Computed lattice parameter c and bulk modulus for crystals of space group Cmmm that contain nitrogen

This table covers 7 crystals of space group Cmmm that contain nitrogen. Its columns give the lattice parameter c and bulk modulus, computed with PET-MAD-S 1.6 using UPET.

| crystal | c (Å) | bulk modulus (GPa) |
|---|---|---|
| YSc4InN6 | 4.60 | 181.23 |
| Sc5InN6 | 4.51 | 190.93 |
| Sc7InN8 | 3.19 | 193.92 |
| ZrHf5C2N4 | 4.58 | 218.95 |
| ZrHf2NbN4 | 3.20 | 228.61 |
| TaNb3N4 | 3.14 | 250.50 |
| Ti2TaNbN4 | 3.07 | 265.12 |

In the table, Ti2TaNbN4 has the highest bulk modulus. That value is 265.12 GPa. At the other end sits YSc4InN6, with 181.23 GPa. Put the bulk modulus next to the lattice parameter c. Where the bulk modulus is higher, the lattice parameter c is mostly smaller. Not every pair follows this. For ZrHf5C2N4, the bulk modulus is 218.95 GPa, above the 190.93 GPa of Sc5InN6. But the lattice parameter c of ZrHf5C2N4 is 4.58 Å, which is larger than the 4.51 Å of Sc5InN6. Compare Sc5InN6 and Sc7InN8. Their bulk modulus is nearly the same, 190.93 GPa and 193.92 GPa. Their lattice parameter c is clearly different, 4.51 Å and 3.19 Å.